For this sheet I ran PBEsol calculations in VASP on 15 crystals of space group C2/c. The table gives the resulting density, minimum direct gap and volume per atom. The mean atomic mass is not a result of my calculations. It follows directly from the formula.

| crystal | density (g/cm³) | mean atomic mass (u) | minimum direct gap (eV) | volume per atom (Å³) |
|---|---|---|---|---|
| YWN3 | 7.05 | 63 | 2.503 | 14.832 |
| MgP2O6 | 2.97 | 20 | 5.691 | 11.333 |
| Ca2In2O5 | 5.28 | 43 | 1.035 | 13.610 |
| K2HfF6 | 4.84 | 41 | 6.596 | 14.142 |
| LiInW2O8 | 7.40 | 51 | 3.173 | 11.544 |
| LiMgBO3 | 2.77 | 15 | 4.614 | 8.998 |
| NbPO5 | 3.74 | 29 | 2.962 | 12.931 |
| Cu2PbO2 | 8.34 | 73 | 0.728 | 14.595 |
| Y2GeO5 | 4.93 | 41 | 4.119 | 13.923 |
| RbLiF2 | 3.49 | 33 | 6.390 | 15.526 |
| CdP2O6 | 3.84 | 30 | 4.109 | 12.982 |
| CeHfO4 | 8.49 | 64 | 1.945 | 12.468 |
| AlTlF4 | 6.26 | 51 | 4.413 | 13.579 |
| AlIn2N3 | 7.34 | 50 | 1.196 | 11.257 |
| ScTaO4 | 7.35 | 48 | 3.773 | 10.911 |

The minimum direct gap is largest for K2HfF6, with 6.596 eV, and smallest for Cu2PbO2, with 0.728 eV. In most cases, the crystal with the higher density has the smaller minimum direct gap. The tendency does not hold for LiInW2O8 and Ca2In2O5: although the density of LiInW2O8 (7.40 g/cm³) is higher than that of Ca2In2O5 (5.28 g/cm³), the minimum direct gap of LiInW2O8 (3.173 eV) is larger than that of Ca2In2O5 (1.035 eV). The 3 crystals that contain fluorine have a mean minimum direct gap of 5.800 eV. For the others the mean is 2.987 eV.